## On the defect formation energy and density of states near the Fermi level of point defects in crystals that contain sulfur

This section records the defect formation energy and density of states near the Fermi level calculated for 8 point defects in crystals that contain sulfur. All values came from PBE+D3(BJ) calculations carried out in VASP.

| crystal | crystal structure | defect | defect formation energy (eV) | DOS within 0.4 eV of the Fermi level (states/eV per atom) |
|---|---|---|---|---|
| TaWS4 | P-3m1 | S-on-W antisite, cell of 48 atoms | 5.9 | 0.4 |
| Pt3Se4S2 | P3m1 | Pt vacancy (site 2 of 3), cell of 35 atoms | 2.8 | 0.3 |
| TaNbPdS6 | Cm | S vacancy (site 1 of 6), cell of 26 atoms | 2.7 | 0.3 |
| LiTi3S6 | P-3m1 | Li vacancy, cell of 39 atoms | 2.0 | 0.3 |
| VCrS4 | P-6m2 | S vacancy (next to 3 V), cell of 23 atoms | 2.0 | 0.3 |
| Pt2Se3S | P3m1 | Se-on-S antisite, cell of 24 atoms | 0.1 | 0.2 |
| VWS4 | P-6m2 | V-on-W antisite, cell of 24 atoms | 0.0 | 0.4 |
| TaWSeS3 | P3m1 | Ta interstitial, cell of 25 atoms | -0.8 | 0.3 |

Of the crystals in the table, the S-on-W antisite in TaWS4 had the highest defect formation energy, at 5.9 eV, and the Ta interstitial in TaWSeS3 the lowest, at -0.8 eV. The values did not reveal any clear connection between the density of states near the Fermi level and the defect formation energy. For the 3 crystals in the table that contain selenium, the defect formation energy averaged 0.7 eV. The remaining crystals averaged 2.5 eV.